This table holds Young's modulus and Grüneisen parameter for 10 crystals of three elements. The values come from PET-OMAD-S calculations run in UPET.

<table>
<tr><th>crystal</th><th>Young's modulus (GPa)</th><th>Grüneisen parameter at 300 K</th></tr>
<tr><td>In3As2P (I-4m2)</td><td>69</td><td>0.60</td></tr>
<tr><td>AlIn3As4 (P-4m2)</td><td>67</td><td>0.73</td></tr>
<tr><td>Zn3HgTe4 (P-43m)</td><td>52</td><td>0.81</td></tr>
<tr><td>Ga4PN3 (P-43m)</td><td>199</td><td>1.02</td></tr>
<tr><td>LiBeAs (P4/nmm)</td><td>87</td><td>1.24</td></tr>
<tr><td>Mg8Si3Sn (Pm-3m)</td><td>86</td><td>1.38</td></tr>
<tr><td>Y3AlC (Pm-3m)</td><td>157</td><td>1.44</td></tr>
<tr><td>ZrMoC2 (P-6m2)</td><td>382</td><td>1.74</td></tr>
<tr><td>Al2NiCu (Heusler)</td><td>125</td><td>2.33</td></tr>
<tr><td>TaMo2B6 (R-3m)</td><td>432</td><td>2.47</td></tr>
</table>

In most pairs, the crystal with the larger Grüneisen parameter also has the higher Young's modulus. Zn3HgTe4 and In3As2P go against this. The Grüneisen parameter is 0.81 for Zn3HgTe4 and 0.60 for In3As2P, while the Young's modulus is 52 GPa for Zn3HgTe4 and 69 GPa for In3As2P, so Zn3HgTe4 has the lower Young's modulus despite its larger Grüneisen parameter. Averaged over the 3 crystals that contain arsenic, the Grüneisen parameter is 0.86, against 1.60 for the rest. The Grüneisen parameter ranges from 0.60 for In3As2P up to 2.47 for TaMo2B6.